The table lists effective hole mass, density and volume per atom for 15 crystals that contain oxygen, calculated with LAK in VASP.

```
crystal     structure  hole mass (mₑ)  density (g/cm³)  volume per atom (Å³)
TiSiO4        P-42_1m            1.91            4.202                  9.22
SnSiO4        P-42_1m            1.60            5.878                  9.92
CaTi2PbO6        Cmcm            0.56            6.066                 12.02
CaCO3            R-3c            2.70            2.710                 12.27
Mg4SeO3         Pm-3m            0.73            3.691                 12.61
ScInO3            R3c            2.04            5.469                 12.62
Ca2TiPbO6       Fm-3m            1.23            5.353                 13.38
HfTi2Pb3O9       P4mm            0.58            8.417                 13.68
ScTaSn2O6       Fm-3m            0.45            6.759                 13.74
Ba2TiSnO6      P4/mmm            1.48            6.481                 13.77
KPH2SO3            Cm            6.24            2.246                 14.06
ZrGe2SnO6         R3m            2.17            5.238                 14.30
PbSb2O6         P-31m            0.70            6.733                 14.98
NaGeNO            R3m            1.44            2.944                 17.72
NaAgO          I4/mmm            2.87            4.588                 17.72
```

In effective hole mass, the table spans from ScTaSn2O6, at 0.45 mₑ, up to KPH2SO3, at 6.24 mₑ. On the whole, density and effective hole mass move in opposite directions here: where the density is higher, the effective hole mass is mostly smaller. The comparison of ScInO3 with Mg4SeO3 runs against the tendency: the density of ScInO3 is higher (5.469 g/cm³ against 3.691 g/cm³), whereas its effective hole mass is larger (2.04 mₑ against 0.73 mₑ).